Crystals of four elements: densities of states near the Fermi level

Below are densities of states near the Fermi level of 9 crystals of four elements. We calculated them with VASP 6.6.1 at the TPSS level. Before these calculations, all structures had been relaxed with r2SCAN+D3(BJ). The mean atomic mass follows directly from each formula.

\begin{tabular}{lrr}
\hline
crystal & mean atomic mass (u) & DOS within 0.2 eV of the Fermi level (states/eV per atom) \\
\hline
AlB3SbN3 (Pmm2) & 27.9 & 0.107 \\
Ta2MoSe4S2 (P3m1) & 93.1 & 0.531 \\
Ta2ReSe4S2 (P3m1) & 103.1 & 0.706 \\
Ta2SnSe4S2 (P3m1) & 95.6 & 0.538 \\
NbMo2Se3S3 (P3m1) & 68.7 & 0.284 \\
NbPtTe2Se2 (Pm) & 116.9 & 0.611 \\
Ta2WSe4S2 (P3m1) & 102.9 & 0.529 \\
ScIn2AsP2 (P-6m2) & 68.6 & 0.096 \\
GaHgSeS (R3m) & 95.3 & 0.555 \\
\hline
\end{tabular}

Crystals with a higher mean atomic mass mostly have a higher density of states near the Fermi level as well. An example against the trend: Ta2WSe4S2 has a mean atomic mass of 102.9 u, GaHgSeS one of 95.3 u. The density of states near the Fermi level of Ta2WSe4S2 is 0.529 states/eV per atom, which is lower than 0.555 states/eV per atom for GaHgSeS.